### Crystals that contain tellurium compared by density and volume per atom

This table brings together 13 crystals that contain tellurium and their density and volume per atom. The numbers come from LDA calculations run in CP2K.

```
crystal,density (g/cm³),volume per atom (Å³)
GeBi3SbTe7 (P3m1),7.56,31.399
Ge2Sb4Te5S3 (Pm),6.05,26.796
Ga3Te4 (Fd-3m),6.14,27.797
SnPb2TeS2 (C2/m),7.57,26.491
Sn4TeSe6S (Cm),6.13,25.003
Ge3Sb2Te3Se3 (C2/m),6.26,26.075
Cd2Hg2Te2SeS (Pmm2),6.91,29.798
Ti2TeSe3 (P3m1),5.77,22.074
Sb2Te2Se (R-3m),6.51,29.482
Cd4TeS3 (P-43m),5.28,26.480
Sb5AsTe3Se3 (P3m1),6.50,27.731
PbBi2Te4 (R-3m),8.19,32.881
In3Te4 (R-3m),6.86,29.562
```

The density and the volume per atom mostly go up together in this table: a higher density usually comes with a larger volume per atom. Not every crystal fits, though. SnPb2TeS2 has a higher density than Sb2Te2Se (7.57 g/cm³ against 6.51 g/cm³), yet a smaller volume per atom (26.491 Å³ against 29.482 Å³). A crystal's density equals the mean atomic mass over the volume per atom. In practice the mass is given in u and the volume in Å³, and the quotient times 1.6605 is the density in g/cm³. Of all the crystals in the table, PbBi2Te4 has the largest volume per atom at 32.881 Å³, while Ti2TeSe3 has the smallest volume per atom at 22.074 Å³.